**Computed values: maximum gap near the Fermi level, change in volume per atom and maximum atomic spin moment of point defects in crystals that contain oxygen**

This table holds calculated maximum gap near the Fermi level, change in volume per atom and maximum atomic spin moment for 14 point defects in crystals that contain oxygen. The method was PBEsol, run in the unnamed code.

```
crystal    crystal structure                                          defect  max. gap near the Fermi level (eV)  change in volume (%)  max. spin moment of an atom (μB)
BiFeO3                   R3c                      In-doped, cell of 40 atoms                               0.872                   2.7                               3.6
TiO2                    Imma  2.78% N, +3% biaxial strain in the (100) plane                               1.157                   0.4                               0.5
LaGaS2O                 Pbcm                      As-doped, cell of 40 atoms                               1.290                   4.2                               0.2
BaZrO3      cubic perovskite                                         4.17% P                               1.373                   2.7                               0.4
Ga2O3                   R-3c                                         16.7% N                               1.483                   1.9                               0.6
MgCdSn2O6                 R3                       V-doped, cell of 40 atoms                               1.892                  -1.5                               0.7
MgO2                    Pa-3                                         3.12% B                               2.070                   1.8                               0.1
Mg3Zn2O5                R-3m                       N-doped, cell of 40 atoms                               2.113                   0.3                               0.4
BaAl2O4               P6_322                                        8.33% Pb                               2.390                   2.4                               0.2
Gd2O3                   Ia-3                       Y-doped, cell of 40 atoms                               2.866                  -0.3                               6.8
LaLuY2O6                  Pm                      Hf-doped, cell of 30 atoms                               3.260                  -1.0                               0.1
SiO2                      P1                      Sb-doped, cell of 48 atoms                               3.482                   1.5                               0.2
SiGeO4                C222_1                      In-doped, cell of 24 atoms                               3.664                   7.0                               0.2
BeO                 P4_2/mnm                       H-doped, cell of 64 atoms                               5.264                   0.6                               0.1
```

The maximum gap near the Fermi level and the change in volume per atom are not clearly related here.